### Films that contain phosphorus: electron affinity, band gap and ionisation energy

Below are the electron affinity, band gap and ionisation energy of 14 films that contain phosphorus. All values were calculated with r2SCAN using VASP. Structures used here come from an earlier relaxation with PBE.

| crystal | crystal structure | film | electron affinity (eV) | band gap (eV) | ionisation energy (eV) |
|---|---|---|---|---|---|
| BaZnPF(100) | P4/nmm | 4.2 Å | 2.679 | 1.5 | 4.21 |
| Ga5As2P3(100) | I-4m2 | 4.0 Å | 3.495 | 2.0 | 5.53 |
| Ga3In2P5(010) | Cm | 4.0 Å | 3.594 | 2.1 | 5.74 |
| Al2PN(11-20) | R3m | 6.9 Å | 3.729 | 1.8 | 5.50 |
| AlGaInP3(010) | Imm2 | 4.0 Å | 3.753 | 2.0 | 5.75 |
| AlInSbP(11-20) | P3m1 | 8.6 Å | 3.833 | 1.5 | 5.36 |
| Al3GaPN3(11-20) | P3m1 | 5.0 Å | 3.846 | 1.5 | 5.32 |
| AlP(10-10) | wurtzite | 6.7 Å | 3.852 | 2.2 | 6.01 |
| AlInAsP(11-20) | R3m | 8.2 Å | 3.918 | 1.6 | 5.56 |
| In5As2P3(11-20) | R3m | 8.6 Å | 4.000 | 1.3 | 5.34 |
| In5As3P2(11-20) | R3m | 8.6 Å | 4.027 | 1.3 | 5.28 |
| InP(110) | zinc blende | 10.5 Å | 4.036 | 1.4 | 5.42 |
| In5As4P(100) | I-4m2 | 8.7 Å | 4.071 | 1.1 | 5.20 |
| Al4Bi2SbP(11-20) | P3m1 | 6.5 Å | 4.416 | 0.5 | 4.91 |

Band gap ranges from 0.5 eV for Al4Bi2SbP(11-20) to 2.2 eV for AlP(10-10). Ionisation energy and band gap tend to rise together here: a larger band gap mostly comes with a higher ionisation energy. BaZnPF(100) and In5As2P3(11-20) go against this tendency. The band gap of BaZnPF(100) is larger (1.5 eV against 1.3 eV), but its ionisation energy is lower (4.21 eV against 5.34 eV). Band gap averages 1.9 eV among the 4 crystals that contain gallium and 1.4 eV among the others.